# Results for sheets that contain lithium: mean nearest-neighbour distance and band gap

This table holds calculated mean nearest-neighbour distance and band gap for 10 sheets that contain lithium. The calculations used PBE+D3(BJ) and were run in VASP 6.6.1.

| crystal | form | mean nearest-neighbour distance (Å) | band gap (eV) |
|---|---|---|---|
| LiTa2S4 | single layer | 2.471 | 0.00 |
| LiC12 | 2 layers | 1.499 | 0.00 |
| LiHf2CuSe5 | 2 layers | 2.557 | 0.34 |
| LiAuI4 | single layer | 2.697 | 0.85 |
| LiIO4 | 4 layers | 1.837 | 1.77 |
| LiCuBr2 | 2 layers | 2.481 | 2.16 |
| LiBiBr4 | 2 layers | 2.784 | 2.49 |
| LiBiCl4 | single layer | 2.638 | 2.92 |
| LiGaCl4 | 3 layers | 2.382 | 3.28 |
| Li4I2O | 3 layers | 2.188 | 4.31 |

Across the table, the mean nearest-neighbour distance and the band gap vary without a clear pattern between them. The mean nearest-neighbour distance hardly differs between LiTa2S4 (2.471 Å) and LiCuBr2 (2.481 Å), while the band gap does: 0.00 eV against 2.16 eV.